### Formation energy, minimum direct gap and volume per atom of crystals that contain carbon

For 7 crystals that contain carbon, the table gives the formation energy, minimum direct gap and volume per atom as calculated with LDA in Quantum ESPRESSO.

```
crystal           formation energy (eV/atom)  minimum direct gap (eV)  volume per atom (Å³)
ZrCO4 (I4_1/amd)                       -2.68                     4.58                 9.101
TiSi5C6 (P3m1)                         -0.21                     1.33                10.522
TiSi4C5 (R3m)                          -0.19                     1.51                10.598
Si3PbC4 (P3m1)                          0.35                     1.19                11.823
TiGeC2 (P6_3mc)                         0.23                     1.22                12.172
NbBiC2 (R3m)                            0.85                     1.06                18.217
TaBiC2 (R3m)                            0.77                     1.28                18.265
```

NbBiC2 has the highest formation energy in the table, 0.85 eV/atom, and ZrCO4 the lowest formation energy, -2.68 eV/atom. In most cases, a crystal with a larger volume per atom also has a higher formation energy. One exception is TiGeC2 compared with Si3PbC4: a larger volume per atom (12.172 Å³ against 11.823 Å³), but a lower formation energy (0.23 eV/atom against 0.35 eV/atom). Volumes from LDA tend to be slightly too small, which makes the densities slightly too high.